This table holds the elastic constant C44, Fermi velocity and lattice parameter a that I calculated for 7 crystals with the bcc structure. The calculations were done with WC in SIESTA 5.4.2.

| crystal | C44 (GPa) | mean Fermi velocity (×10⁵ m/s) | a (Å) |
|---|---|---|---|
| Na | 8 | 11.3 | 4.177 |
| In | 9 | 14.9 | 3.748 |
| Li | 13 | 8.5 | 3.425 |
| Ta | 76 | 6.2 | 3.284 |
| Ag | 74 | 13.9 | 3.240 |
| Mo | 109 | 7.9 | 3.142 |
| Fe | 112 | 4.1 | 2.803 |

The highest elastic constant C44 in the table belongs to Fe (112 GPa), the lowest to Na (8 GPa). Crystals with a higher elastic constant C44 mostly have a smaller lattice parameter a. This does not hold for Ta and Ag. Although Ta has the higher elastic constant C44 (76 GPa against 74 GPa), its lattice parameter a of 3.284 Å is larger than that of Ag, 3.240 Å.